Computed defect formation energy, maximum shift of a host atom and outward shift of the neighbours for a set of point defects in crystals that contain tantalum

Calculations with PBEsol in VASP supply the defect formation energy, maximum shift of a host atom and outward shift of the neighbours of the 15 point defects in crystals that contain tantalum gathered in the following table.

| crystal | crystal structure | defect | defect formation energy (eV) | max. shift of a host atom (Å) | mean outward shift of neighbours (Å) |
|---|---|---|---|---|---|
| Ta3VO10 | P-4 | Ta vacancy (6-fold site), cell of 27 atoms | 18.1 | 1.02 | 0.38 |
| ZrTa2C3 | I4/mmm | Zr vacancy, cell of 29 atoms | 6.3 | 0.07 | 0.02 |
| Sr2CaTa3O9 | P4/mmm | O vacancy (site 1 of 4), cell of 29 atoms | 6.1 | 0.16 | −0.16 |
| Ta3SnS6 | P6_3/mcm | Ta vacancy (site 2 of 2), cell of 39 atoms | 5.3 | 0.46 | 0.22 |
| LaYTa2O8 | P2 | La-on-Ta antisite (site 2 of 2), cell of 24 atoms | 4.7 | 0.53 | 0.28 |
| TaNb3P4 | C2 | P-on-Ta antisite, cell of 32 atoms | 4.3 | 0.07 | 0.00 |
| Ta5NbC3N3 | Imm2 | N vacancy (next to 5 Ta), cell of 35 atoms | 2.9 | 0.11 | 0.01 |
| TaWC2 | P-6m2 | W vacancy, cell of 31 atoms | 2.8 | 0.15 | 0.06 |
| TiTaAl6 | P4/mmm | Al vacancy (next to 8 Al and 4 Ti), cell of 31 atoms | 2.4 | 0.04 | −0.01 |
| TiTaAl4 | Imma | Ti vacancy, cell of 23 atoms | 1.8 | 0.06 | −0.02 |
| TaMo2Si2C5 | P3m1 | C vacancy (site 4 of 5), cell of 39 atoms | 1.4 | 0.39 | −0.16 |
| TaNb2Al12Mo | Pmmm | Mo-on-Nb antisite, cell of 32 atoms | 0.7 | 0.03 | −0.01 |
| Ta4NbC5 | R-3m | C vacancy (site 3 of 3), cell of 39 atoms | 0.6 | 0.04 | 0.03 |
| TaWN2 | Imm2 | Ta vacancy, cell of 31 atoms | 0.2 | 0.09 | 0.05 |
| TaNb2CN2 | P3m1 | Ta-on-Nb antisite (next to 6 N), cell of 24 atoms | 0.0 | 0.01 | −0.01 |

The defect formation energy ranges from 0.0 eV for the Ta-on-Nb antisite in TaNb2CN2 to 18.1 eV for the Ta vacancy in Ta3VO10. Crystals with a higher defect formation energy mostly have a larger maximum shift of a host atom as well.

An exception appears with the Zr vacancy in ZrTa2C3 and the C vacancy in TaMo2Si2C5. Although the Zr vacancy in ZrTa2C3 has the higher defect formation energy (6.3 eV against 1.4 eV), its maximum shift of a host atom of 0.07 Å is smaller than the 0.39 Å of the C vacancy in TaMo2Si2C5. Averaged over the 3 crystals that contain oxygen, the defect formation energy comes to 9.6 eV, while the others average 2.4 eV.